## Calculated values for point defects in crystals that contain chlorine: maximum atomic spin moment, maximum shift of a host atom and defect formation energy

The table that follows gives calculated values of maximum atomic spin moment, maximum shift of a host atom and defect formation energy for 10 point defects in crystals that contain chlorine. All calculations were run in the unnamed plane-wave code with PBE+D3(BJ).

```
crystal,crystal structure,defect,max. spin moment of an atom (μB),max. shift of a host atom (Å),defect formation energy (eV)
Nb2Br5Cl3,Cm,"Nb vacancy, cell of 29 atoms",0.45,0.88,3.81
Ta2Br5Cl3,Cm,"Br vacancy (site 2 of 3), cell of 29 atoms",0.21,0.51,2.35
ScCl3,R-3,"Cl vacancy, +1.5% biaxial strain in the (0001) plane, cell of 31 atoms",0.14,0.44,3.90
TiCl3,R-3,"Ti interstitial, cell of 33 atoms",0.96,0.30,-0.77
HfNCl,R-3m,"Hf vacancy, +1.6% biaxial strain in the (0001) plane, cell of 23 atoms",0.42,0.18,11.94
ZrPCl,P3m1,"Cl vacancy, +2.4% biaxial strain in the (0001) plane, cell of 26 atoms",0.06,0.17,3.94
AlCl3,C2/m,"Cl vacancy (site 2 of 2), +2.4% biaxial strain in the (001) plane, cell of 31 atoms",0.09,0.16,4.23
VBrCl,Cm,"Br vacancy, cell of 35 atoms",2.42,0.15,3.73
CdCl2,R-3m,"Cl vacancy, cell of 47 atoms",0.06,0.15,1.76
MgCl2,CdI2 type,"Mg vacancy, cell of 26 atoms",0.24,0.06,7.91
```

The 3 crystals that contain bromine have a mean maximum atomic spin moment of 1.03 μB, compared with 0.28 μB for the rest. Across these crystals, maximum shift of a host atom and maximum atomic spin moment appear to vary independently of one another. All defects considered here are neutral. Their energies are given for atoms exchanged with the pure elements.